Calculated with PET-OMAD-S in UPET, the Young's modulus, bulk modulus and density of 11 crystals of space group Pmc2_1 are listed here.

\begin{tabular}{lrrr}
\hline
crystal & Young's modulus (GPa) & bulk modulus (GPa) & density (g/cm³) \\
\hline
HfNbSi2 & 239 & 157 & 8.563 \\
IrRuGe2 & 218 & 196 & 12.391 \\
InAlN2 & 198 & 161 & 5.518 \\
ScVSiGe & 186 & 128 & 5.264 \\
TiVGa5 & 164 & 104 & 6.880 \\
ZrHfIn2 & 122 & 101 & 9.380 \\
AlTlPN & 105 & 93 & 6.365 \\
Al2SbAs & 77 & 58 & 4.026 \\
GaAlSb2 & 67 & 49 & 4.901 \\
ZnCuS2 & 54 & 81 & 4.448 \\
CuAgAs2S2 & 53 & 64 & 5.142 \\
\hline
\end{tabular}

At the ends of the density range stand Al2SbAs, with 4.026 g/cm³, and IrRuGe2, with 12.391 g/cm³. Crystals with a higher density mostly have a higher bulk modulus as well. ZrHfIn2 and InAlN2 go against this tendency. The density of ZrHfIn2 is 9.380 g/cm³ and that of InAlN2 is 5.518 g/cm³, but the bulk modulus of ZrHfIn2, 101 GPa, is lower than that of InAlN2, 161 GPa. Bulk modulus values of 93 GPa for AlTlPN and 128 GPa for ScVSiGe give another exception: the bulk modulus of AlTlPN is lower, although its density is higher (6.365 g/cm³ against 5.264 g/cm³). The density averages 5.202 g/cm³ among the 4 crystals that contain aluminium and 7.438 g/cm³ among the rest.